Calculations with PBE in SIESTA 5.4.2 gave the mean nearest-neighbour distance and transverse speed of sound of the 18 crystals that contain lanthanum listed here. The calculations did not settle whether every crystal listed can be made. Some are known only on paper.

```
crystal      structure  mean nearest-neighbour distance (Å)  transverse speed of sound (km/s)
Ba2LaNbO6         C2/m                                2.199                             2.665
Na2LaLuO4        I-4m2                                2.322                             2.906
LaZnPO          P4/nmm                                2.447                             2.581
NaLaO2        I4_1/amd                                2.452                             2.890
LaOF              R-3m                                2.472                             2.952
La3AlN           Pm-3m                                2.775                             2.786
LaAl3Ag2        P6/mmm                                2.830                             2.905
LaPtSb           P-6m2                                2.916                             1.655
LaPt2      cubic Laves                                2.935                             2.150
LaS          rock salt                                2.954                             2.713
La2Ir2I       P6_3/mmc                                2.981                             1.605
Li2LaGa        Heusler                                2.995                             2.258
La3AlP           Pm-3m                                3.024                             2.504
LaAs         rock salt                                3.105                             2.610
LaZrHf2           Pmm2                                3.140                             1.795
Li2La           P6/mmm                                3.145                             1.956
La2MgZn         P4/mmm                                3.341                             2.107
La3In       Cu3Au type                                3.609                             1.696
```

A larger mean nearest-neighbour distance generally went together with a lower transverse speed of sound. LaAs was an exception when compared with LaPtSb. Its mean nearest-neighbour distance was larger, 3.105 Å against 2.916 Å, and yet its transverse speed of sound was higher, 2.610 km/s against 1.655 km/s. Of all entries, the transverse speed of sound of LaOF was highest (2.952 km/s), and that of La2Ir2I was lowest (1.605 km/s).